# Change in volume per atom and distance to the site's neighbours, point defects in crystals that contain magnesium

10 point defects in crystals that contain magnesium. Columns: change in volume per atom and distance to the site's neighbours. Values calculated with PET-OMat-S, run in UPET 0.3.1.

```
crystal,crystal structure,defect,change in volume (%),mean distance to neighbours (Å)
Mg2Zn3CdO6,P3m1,"Ag-doped, cell of 36 atoms",1.707,2.2886
SrMg2N2,P-3m1,12.5% Sb,4.438,2.3969
MgZnSe2,P3m1,"I-doped, cell of 36 atoms",2.162,2.9490
MgHfB4,Pmmm,"Ag-doped, cell of 24 atoms",0.508,2.5591
MgZn2Cd3O6,P3m1,"Ga-doped, cell of 36 atoms",-0.105,1.9267
Mg,hcp,2.78% Ag,-1.327,3.1105
Mg4TeSe3,Cm,"8.33% Sb, −1.5% biaxial strain in the (001) plane",1.298,2.7127
MgHgSe2,R3m,25% As,0.443,2.6441
Mg3BN3,P6_3/mmc,16.7% Ge,2.075,1.7915
MgSe,zinc blende,3.7% Al,-0.545,2.4530
```

Range of change in volume per atom: from -1.327 % for Mg with 2.78% Ag to 4.438 % for SrMg2N2 with 12.5% Sb. In this set, distance to the site's neighbours does not follow change in volume per atom in any clear way.